Crystals of space group Pmm2 that contain iodine: mean nearest-neighbour distance and lattice parameter b

Below are 10 crystals of space group Pmm2 that contain iodine with their mean nearest-neighbour distance and lattice parameter b, calculated with r2SCAN using VASP. Mean atomic masses were taken from the formulas rather than calculated.

| crystal | mean atomic mass (u) | mean nearest-neighbour distance (Å) | b (Å) |
|---|---|---|---|
| CsSnIBrCl | 99 | 3.080 | 5.98 |
| BaCaAsI | 95 | 2.988 | 5.09 |
| BaPbPI | 126 | 2.978 | 5.21 |
| SrCaAsI | 82 | 2.946 | 4.98 |
| BaCaPI | 84 | 2.936 | 4.97 |
| CaMgAsI | 67 | 2.732 | 4.74 |
| MgZnPI | 62 | 2.477 | 4.32 |
| MgCuPI | 61 | 2.449 | 4.30 |
| MgCoPI | 60 | 2.431 | 4.29 |
| MgNiPI | 60 | 2.367 | 4.27 |

By lattice parameter b, CsSnIBrCl comes out on top with 5.98 Å and MgNiPI at the bottom with 4.27 Å. Ordering the crystals by rising lattice parameter b puts them roughly in order of rising mean nearest-neighbour distance too. The tendency does not hold for BaPbPI and BaCaAsI. With 5.21 Å, BaPbPI has a larger lattice parameter b than BaCaAsI (5.09 Å), while its mean nearest-neighbour distance, 2.978 Å, is smaller than that of BaCaAsI (2.988 Å).